We calculated the distance to the site's neighbours and change in volume per atom of 16 point defects in crystals that contain gallium with PET-OMat-S, using UPET 0.3.1. The results are shown in the table below.

| crystal | crystal structure | defect | mean distance to neighbours (Å) | change in volume (%) |
|---|---|---|---|---|
| YGa6InN8 | P-42m | Si-doped, cell of 32 atoms | 1.8077 | -1.468 |
| GaInO3 | R32 | 12.5% Zn | 2.2067 | -0.827 |
| GaInSbP | R3m | Ti-doped, cell of 28 atoms | 2.5682 | -0.454 |
| GaAlP2 | P-4m2 | 10% Fe | 2.3187 | -0.401 |
| Ga2S3 | Cc | Al-doped, cell of 40 atoms | 2.2854 | -0.080 |
| AlGaAu | I-4m2 | 25% Ag, +4.5% biaxial strain in the (001) plane | 2.6693 | 0.216 |
| AlGa2As3 | Cm | 16.7% S | 2.4903 | 0.521 |
| GaAlAs2 | R3m | Ge-doped, cell of 28 atoms | 2.5042 | 0.552 |
| AlGaIn3Sb5 | R3m | Pb-doped, cell of 40 atoms | 2.9585 | 0.864 |
| GaIn3O6 | R3 | Pb-doped, cell of 40 atoms | 2.3319 | 1.294 |
| GaCuS2 | Cm | Cl-doped, −1% biaxial strain in the (10-10) plane, cell of 32 atoms | 2.4975 | 1.299 |
| Ga3AlN4 | Pm | 8.33% Sn | 2.0727 | 1.937 |
| VGaC2 | R3m | Hf-doped, cell of 28 atoms | 2.1635 | 2.323 |
| AlGaO3 | R3c | Pb-doped, cell of 40 atoms | 2.3023 | 3.217 |
| Al2GaN3 | P3m1 | As-doped, cell of 24 atoms | 2.2429 | 7.623 |
| Ga2O3 | R-3c | 25% Cd | 2.2854 | 9.056 |

The crystal with the largest distance to the site's neighbours is Pb-doped AlGaIn3Sb5 (2.9585 Å), and the one with the smallest distance to the site's neighbours is Si-doped YGa6InN8 (1.8077 Å). If we compare the distance to the site's neighbours with the change in volume per atom, no clear pattern appears. Knowing one of them here does not tell us much about the other. If we pick out the 3 crystals that contain nitrogen, their mean distance to the site's neighbours comes to 2.0411 Å. The others have a mean distance to the site's neighbours of 2.4294 Å. Looking only at the distance to the site's neighbours, we could hardly tell GaInO3 with 12.5% Zn (2.2067 Å) from As-doped Al2GaN3 (2.2429 Å). Their change in volume per atom, however, is clearly different, with -0.827 % for GaInO3 with 12.5% Zn and 7.623 % for As-doped Al2GaN3.